### Calculated longitudinal speed of sound and Debye temperature for crystals that contain selenium

The numbers below are calculated, not measured: longitudinal speed of sound and Debye temperature for 11 crystals that contain selenium, obtained with SOGGA in VASP.

| crystal | longitudinal speed of sound (km/s) | elastic Debye temperature (K) |
|---|---|---|
| Hg2SeS (Cm) | 3.082 | 151 |
| HfSe (NiAs type) | 4.868 | 362 |
| GaAgSe2 (I-42d) | 3.852 | 202 |
| Al4SeC2S (I-4) | 7.814 | 582 |
| Zn2BeSeS2 (I-4m2) | 5.527 | 374 |
| NaGa2AgSe4 (I-4) | 3.520 | 170 |
| HgSe (wurtzite) | 2.966 | 144 |
| Lu4SeS3 (Pm-3m) | 4.233 | 269 |
| CaMgGaAgSe4 (I-4) | 3.720 | 153 |
| TeSeO6 (R-3) | 6.718 | 654 |
| Mg2GaAgSe4 (I-42m) | 4.080 | 213 |

- The highest longitudinal speed of sound in the table belongs to Al4SeC2S (7.814 km/s). The lowest belongs to HgSe (2.966 km/s).
- On the whole, longitudinal speed of sound and Debye temperature rise together here. Where the longitudinal speed of sound is higher, the Debye temperature is usually higher as well.
- Compare Al4SeC2S with TeSeO6. Although Al4SeC2S has the higher longitudinal speed of sound, 7.814 km/s against 6.718 km/s, its Debye temperature of 582 K is lower than that of TeSeO6, 654 K.